The table lists density, refractive index, formation energy and band gap for 7 crystals that contain zinc. We compute all values with r2SCAN in the unnamed plane-wave code.

\begin{tabular}{lrrrrr}
\hline
crystal & structure & density (g/cm³) & long-wavelength refractive index & formation energy (eV/atom) & band gap (eV) \\
\hline
MgZnO2 & R3m & 4.3 & 1.868 & -2.227 & 1.99 \\
MgZnSe2 & R3m & 4.2 & 2.290 & -1.143 & 2.24 \\
Zn6SeS5 & P31m & 4.4 & 2.354 & -0.966 & 2.59 \\
Zn2SeS & Cm & 4.8 & 2.418 & -0.914 & 2.30 \\
Zn6Se5S & P31m & 5.1 & 2.481 & -0.865 & 2.02 \\
ZnSe & wurtzite & 5.3 & 2.511 & -0.843 & 1.92 \\
ZnSiAs2 & I-42d & 4.7 & 3.313 & -0.283 & 1.43 \\
\hline
\end{tabular}

The formation energy is highest for ZnSiAs2 (−0.283 eV/atom) and lowest for MgZnO2 (−2.227 eV/atom). Every crystal holds the same rank for the refractive index as for the formation energy.